The values in this table are defect formation energy, maximum shift of a host atom and outward shift of the neighbours for 7 point defects in crystals that contain potassium, calculated in Quantum ESPRESSO 7.5 at the PBE level.

\begin{tabular}{lrrrrr}
\hline
crystal & crystal structure & defect & defect formation energy (eV) & max. shift of a host atom (Å) & mean outward shift of neighbours (Å) \\
\hline
KLaTi2O6 & Amm2 & O vacancy (site 2 of 4), cell of 29 atoms & 4.495 & 0.2 & 0.033 \\
KIr4O8 & I4/m & O vacancy (site 2 of 2), cell of 25 atoms & 2.617 & 0.2 & -0.118 \\
K3NaCr2O8 & P-3m1 & O vacancy (site 2 of 2), cell of 27 atoms & 4.250 & 0.1 & 0.124 \\
K2TaNbO6 & P4/mmm & K vacancy, cell of 29 atoms & 4.169 & 0.1 & 0.024 \\
K2MgZnF6 & Fm-3m & K vacancy, cell of 29 atoms & 6.252 & 0.1 & 0.062 \\
KNbO3 & Amm2 & K vacancy, cell of 29 atoms & 4.309 & 0.1 & 0.024 \\
Cs2KScCl6 & Fm-3m & K-on-Cs antisite, cell of 30 atoms & 0.483 & 0.0 & -0.027 \\
\hline
\end{tabular}

The outward shift of the neighbours and the defect formation energy broadly move together here. A larger outward shift of the neighbours usually means a higher defect formation energy, though not in every case. An example that does not fit is the O vacancy in K3NaCr2O8 against the O vacancy in KLaTi2O6: 0.124 Å against 0.033 Å in outward shift of the neighbours, but 4.250 eV against 4.495 eV in defect formation energy, so the defect formation energy of the O vacancy in K3NaCr2O8 is lower. At the top end of the defect formation energy column sits the K vacancy in K2MgZnF6 with 6.252 eV. At the bottom end sits the K-on-Cs antisite in Cs2KScCl6 with 0.483 eV.

All defects here are neutral. Their energies refer to atoms exchanged with the pure elements.